This table holds formation energy and maximum atomic spin moment for 10 crystals of space group C2/c. The calculations used PBE+U as implemented in VASP 6.6.1.

```
crystal,formation energy (eV/atom),max. spin moment of an atom (μB)
CrHg2O3,-1.210,2.9
Na2CoO2,-1.447,2.6
MnPdAs2O7,-1.564,4.6
V2MnO6,-2.333,4.6
GdTlW2O8,-2.506,6.8
Ca3CrNiO6,-2.550,2.9
Ta2VCo2O8,-2.556,2.7
CaV4O7,-2.575,1.9
Eu2ZnO3,-2.615,6.7
Na2FeF5,-2.877,4.4
```

- In this set, the maximum atomic spin moment does not follow the formation energy in any clear way.
- The maximum atomic spin moment is largest for GdTlW2O8, with 6.8 μB, and smallest for CaV4O7, with 1.9 μB.
- GdTlW2O8 and Ta2VCo2O8 have nearly the same formation energy (-2.506 eV/atom and -2.556 eV/atom). Their maximum atomic spin moment differs clearly: 6.8 μB against 2.7 μB.